Calculated values of distance to the site's neighbours and gap between filled and empty levels for hafnium-doped crystals

In the following table you will find 8 hafnium-doped crystals together with their distance to the site's neighbours and gap between filled and empty levels. All of these numbers were calculated with PBE in the unnamed code.

| crystal | crystal structure | defect | mean distance to neighbours (Å) | gap between filled and empty levels (eV) |
|---|---|---|---|---|
| ZnSnF6 | Pm | Hf-doped, cell of 32 atoms | 2.0337 | 2.09 |
| Sc7InN8 | C2/m | Hf-doped, cell of 48 atoms | 2.2245 | 0.00 |
| ZrCdSeC | P3m1 | Hf-doped, cell of 36 atoms | 1.9787 | 0.92 |
| Si3Ge2SnN8 | Pm | Hf-doped, cell of 28 atoms | 2.0219 | 2.06 |
| V2MoO8 | – | Hf-doped, sheet, cell of 33 atoms | 2.0333 | 0.48 |
| LuYAl2O6 | Imm2 | Hf-doped, cell of 40 atoms | 2.1945 | 0.00 |
| TaNbO5 | Immm | Hf-doped, cell of 28 atoms | 2.0538 | 0.00 |
| TaNb2N3 | Cm | Hf-doped, cell of 36 atoms | 2.2683 | 0.00 |

The 3 crystals that contain oxygen have a mean gap between filled and empty levels of 0.16 eV, the others one of 1.01 eV. A larger gap between filled and empty levels usually goes with a smaller distance to the site's neighbours here. Compare Hf-doped ZnSnF6 with Hf-doped ZrCdSeC. Although Hf-doped ZnSnF6 has the larger gap between filled and empty levels, 2.09 eV against 0.92 eV, its distance to the site's neighbours of 2.0337 Å is larger than that of Hf-doped ZrCdSeC, 1.9787 Å.